### Calculated cohesive energies for crystals that contain oxygen

What you see in the table are the cohesive energies of 10 crystals that contain oxygen, calculated with AFQMC using the unnamed plane-wave code. The crystal structures were relaxed beforehand with r2SCAN, and these calculations start from those structures. The mean atomic mass is not a calculated result. It follows directly from the formula.

| crystal | structure | cohesive energy (eV/atom) | mean atomic mass (u) |
|---|---|---|---|
| BaO | NiAs type | 5.1 | 76.7 |
| Rb2O | antifluorite | 2.5 | 62.3 |
| BaBiAsO6 | P312 | 4.4 | 57.5 |
| AlBiO3 | R3c | 5.2 | 56.8 |
| BaO2 | I4/mmm | 4.6 | 56.4 |
| SrO | NiAs type | 5.1 | 51.8 |
| SrO | rock salt | 5.2 | 51.8 |
| TeO3 | R-3c | 3.6 | 43.9 |
| K2O | antifluorite | 2.7 | 31.4 |
| SiO2 | rutile | 6.4 | 20.0 |

Of all the crystals here, SiO2 has the highest cohesive energy, at 6.4 eV/atom, and Rb2O has the lowest, at 2.5 eV/atom. In this table there is no clear connection between the mean atomic mass and the cohesive energy.